Calculated maximum shift of a host atom, outward shift of the neighbours and maximum gap near the Fermi level of point defects in crystals that contain oxygen

The following 11 point defects in crystals that contain oxygen were calculated with PBE, using VASP. For each crystal the table shows the maximum shift of a host atom, outward shift of the neighbours and maximum gap near the Fermi level.

```json
[
  {"crystal": "ZnIn2GeO6", "crystal structure": "R-3", "defect": "In-on-Ge antisite, cell of 40 atoms", "max. shift of a host atom (Å)": 0.20, "mean outward shift of neighbours (Å)": 0.187, "max. gap near the Fermi level (eV)": 1.07},
  {"crystal": "RbLi6BiO6", "crystal structure": "R-3m", "defect": "O vacancy, cell of 27 atoms", "max. shift of a host atom (Å)": 0.41, "mean outward shift of neighbours (Å)": 0.240, "max. gap near the Fermi level (eV)": 1.15},
  {"crystal": "TiSiO4", "crystal structure": "Cmmm", "defect": "Si vacancy, −2% biaxial strain in the (001) plane, cell of 23 atoms", "max. shift of a host atom (Å)": 0.48, "mean outward shift of neighbours (Å)": 0.234, "max. gap near the Fermi level (eV)": 1.37},
  {"crystal": "Ga3NO3", "crystal structure": "R-3m", "defect": "Ga vacancy (next to 6 O), cell of 27 atoms", "max. shift of a host atom (Å)": 0.19, "mean outward shift of neighbours (Å)": 0.158, "max. gap near the Fermi level (eV)": 1.89},
  {"crystal": "NaO", "crystal structure": "P-62m", "defect": "Na vacancy (site 2 of 2), cell of 35 atoms", "max. shift of a host atom (Å)": 0.20, "mean outward shift of neighbours (Å)": 0.164, "max. gap near the Fermi level (eV)": 1.93},
  {"crystal": "Al2GaInO6", "crystal structure": "Cm", "defect": "O vacancy (next to 2 Al and 1 Ga), cell of 29 atoms", "max. shift of a host atom (Å)": 0.43, "mean outward shift of neighbours (Å)": -0.016, "max. gap near the Fermi level (eV)": 2.02},
  {"crystal": "Ta2O5", "crystal structure": "Pbam", "defect": "O vacancy (site 3 of 3), cell of 27 atoms", "max. shift of a host atom (Å)": 0.48, "mean outward shift of neighbours (Å)": -0.240, "max. gap near the Fermi level (eV)": 2.07},
  {"crystal": "TaNbO5", "crystal structure": "Pmm2", "defect": "Ta-on-Nb antisite, cell of 28 atoms", "max. shift of a host atom (Å)": 0.03, "mean outward shift of neighbours (Å)": 0.001, "max. gap near the Fermi level (eV)": 2.14},
  {"crystal": "AlGa2InO6", "crystal structure": "R3", "defect": "Ga-on-Al antisite, cell of 40 atoms", "max. shift of a host atom (Å)": 0.07, "mean outward shift of neighbours (Å)": 0.061, "max. gap near the Fermi level (eV)": 2.33},
  {"crystal": "ZrTi3O8", "crystal structure": "Pm", "defect": "O vacancy (site 7 of 8), cell of 23 atoms", "max. shift of a host atom (Å)": 0.17, "mean outward shift of neighbours (Å)": -0.037, "max. gap near the Fermi level (eV)": 2.67},
  {"crystal": "SiO2", "crystal structure": "P6_322", "defect": "Si vacancy, cell of 35 atoms", "max. shift of a host atom (Å)": 0.22, "mean outward shift of neighbours (Å)": -0.004, "max. gap near the Fermi level (eV)": 4.40}
]
```

Crystals with a larger outward shift of the neighbours mostly have a smaller maximum gap near the Fermi level, though this is a tendency and not a strict rule. The Ga-on-Al antisite in AlGa2InO6 and the O vacancy in Al2GaInO6 go against this trend. The Ga-on-Al antisite in AlGa2InO6 has the larger outward shift of the neighbours of the two (0.061 Å against -0.016 Å), yet its maximum gap near the Fermi level (2.33 eV) is larger than that of the O vacancy in Al2GaInO6 (2.02 eV). The Si vacancy in SiO2 has the largest maximum gap near the Fermi level in the table (4.40 eV), and the In-on-Ge antisite in ZnIn2GeO6 the smallest (1.07 eV).